### Calculated Fermi velocity, maximum zone-centre phonon frequency without LO shift and mean nearest-neighbour distance of crystals with the zinc-blende structure

For 12 crystals with the zinc-blende structure, the Fermi velocity, maximum zone-centre phonon frequency without LO shift and mean nearest-neighbour distance were calculated with PBEsol, using VASP, and are collected in the following table.

```
crystal	mean Fermi velocity (×10⁵ m/s)	max. phonon at Γ, no LO shift (cm⁻¹)	mean nearest-neighbour distance (Å)
NiO	2.684	431.71	1.9050
CuO	2.831	330.35	1.9296
ZnN	4.641	424.87	1.9568
NiSe	5.483	268.13	2.2733
PtGe	9.451	235.32	2.4031
CuS	5.093	284.15	2.2209
ZrN	6.608	496.39	2.1334
NbC	5.454	598.53	2.0777
NiN	4.951	556.40	1.8467
CuSe	5.471	216.24	2.3411
GdS	1.323	252.92	2.6625
AgS	4.959	215.97	2.4171
```

The mean nearest-neighbour distance and the maximum zone-centre phonon frequency without LO shift broadly run in opposite directions: the crystals with a larger mean nearest-neighbour distance mostly have a lower maximum zone-centre phonon frequency without LO shift. Against this tendency, ZrN has a larger mean nearest-neighbour distance than CuO (2.1334 Å against 1.9296 Å) and still a higher maximum zone-centre phonon frequency without LO shift (496.39 cm⁻¹ against 330.35 cm⁻¹). Of all crystals listed, GdS has the largest mean nearest-neighbour distance, at 2.6625 Å, and NiN the smallest, at 1.8467 Å.